The table below lists change in volume per atom and distance to the site's neighbours for 7 point defects in crystals that contain oxygen, all calculated with PBEsol in VASP 6.6.1.

```
crystal,crystal structure,defect,change in volume (%),mean distance to neighbours (Å)
ZrHf3O8,I-42m,8.33% Si,-0.88,1.69
SiO2,C2,12.5% Al,2.28,1.74
Mg2Zn3O5,R3m,16.7% Ga,1.50,1.96
LiGaO2,Pna2_1,"Mn-doped, cell of 32 atoms",3.17,2.04
GeFe2O4,spinel,"In-doped, cell of 28 atoms",3.10,2.04
Al2O3,R-3,25% Ge,9.40,2.10
CeO2,fluorite,25% La,3.58,2.43
```

The change in volume per atom and the distance to the site's neighbours tend to go up together: where the change in volume per atom is larger, the distance to the site's neighbours is mostly larger as well. Look at SiO2 with 12.5% Al and Mg2Zn3O5 with 16.7% Ga to see that the rule is not strict: SiO2 with 12.5% Al has a larger change in volume per atom (2.28 % against 1.50 %), but a smaller distance to the site's neighbours (1.74 Å against 1.96 Å).